## Results for maximum gap near the Fermi level, distance to the site's neighbours and change in volume per atom of point defects in crystals that contain gallium

The maximum gap near the Fermi level, distance to the site's neighbours and change in volume per atom of 10 point defects in crystals that contain gallium were calculated with r2SCAN by means of the unnamed code. The values are reported in the table below.

```
crystal     crystal structure                                                             defect  max. gap near the Fermi level (eV)  mean distance to neighbours (Å)  change in volume (%)
GaAs              zinc blende                                                           6.25% Sb                               0.394                             2.75                  3.11
AlGa3Sb2P2                 Cm                                         Te-doped, cell of 32 atoms                               0.456                             2.71                  0.47
GaP               zinc blende                                                           12.5% Bi                               0.788                             2.57                  6.27
Ga2AsP                  P-4m2                                                           12.5% Hg                               0.758                             2.52                  2.57
Sc2GaIn2N5                 Cm                                          S-doped, cell of 30 atoms                               1.867                             2.51                  5.73
ZnGa2SiAs4              I-42m                                         Ge-doped, cell of 40 atoms                               0.997                             2.51                  0.89
ScAl2GaN4                  Pm  Zr-doped, +3% biaxial strain in the (010) plane, cell of 32 atoms                               2.340                             2.12                 -0.09
AlGa2N3                  Imm2                                                           5.56% Sn                               2.636                             2.07                  1.84
GaN                  wurtzite                    12.5% O, +2% biaxial strain in the (0001) plane                               1.673                             2.02                  1.31
AlGaIn2N4                 I-4                                         Si-doped, cell of 32 atoms                               1.414                             1.78                 -0.74
```

The distance to the site's neighbours and the maximum gap near the Fermi level are broadly related in the opposite sense, a larger distance to the site's neighbours usually going with a smaller maximum gap near the Fermi level. An exception is provided by Zr-doped ScAl2GaN4 and Si-doped AlGaIn2N4. The distance to the site's neighbours is larger for Zr-doped ScAl2GaN4, at 2.12 Å compared with 1.78 Å, yet the maximum gap near the Fermi level of Zr-doped ScAl2GaN4 is larger, at 2.340 eV compared with 1.414 eV.